## Computed minimum direct gap and ionisation energy for sheets that contain selenium

This table brings together 6 sheets that contain selenium and reports their minimum direct gap and ionisation energy, which we compute with PW91 in GPAW 26.7.0. The crystal structures rest on a relaxation with rev-vdW-DF2, carried out before the present calculations.

| crystal | form | minimum direct gap (eV) | ionisation energy (eV) |
|---|---|---|---|
| WMoTe3Se | 2 layers | 1.12 | 4.515 |
| Ge2SeS | 2 layers | 1.19 | 4.695 |
| GeSe | single layer | 1.15 | 4.595 |
| MoSe2 | 4 layers | 1.42 | 5.080 |
| WSe2 | turned 180°, Se over Se | 1.64 | 5.060 |
| PbSe | 3 layers | 0.96 | 4.470 |

On the whole, the minimum direct gap grows with the ionisation energy: where the ionisation energy is higher, the minimum direct gap is mostly larger too. MoSe2 and WSe2 run against this trend: MoSe2 has the higher ionisation energy (5.080 eV against 5.060 eV), yet its minimum direct gap is smaller, 1.42 eV against 1.64 eV. The minimum direct gap ranges from 0.96 eV for PbSe to 1.64 eV for WSe2.